**Computed mean nearest-neighbour distance and net spin moment per atom of crystals of three elements**

Let's look at 9 crystals of three elements. We use SIESTA with PBEsol+U to calculate their mean nearest-neighbour distance and net spin moment per atom, and the table sums them up. We don't compute the mean atomic mass. It follows directly from the chemical formula.

| crystal | mean nearest-neighbour distance (Å) | mean atomic mass (u) | net moment per atom (μB) |
|---|---|---|---|
| CoSO4 (Cmcm) | 1.589 | 25.83 | 0.5 |
| KNiF3 (cubic perovskite) | 2.167 | 30.96 | 0.4 |
| NaCoF4 (Cmmm) | 1.956 | 26.32 | 0.7 |
| Li6CoO4 (P4_2/nmc) | 1.935 | 14.96 | 0.3 |
| AlNiF5 (Immm) | 1.819 | 25.81 | 0.0 |
| CrNiO4 (Pnma) | 1.703 | 29.11 | 0.3 |
| Li2MnO2 (P-3m1) | 2.016 | 20.16 | 1.0 |
| TiMnO3 (R3c) | 1.944 | 30.16 | 1.0 |
| BiFeO3 (R3c) | 2.051 | 62.56 | 0.0 |

Knowing the net spin moment per atom of a crystal here tells us little about its mean nearest-neighbour distance. Among these crystals, 3 contain nickel. Their net spin moment per atom averages 0.2 μB, compared with 0.6 μB for the others.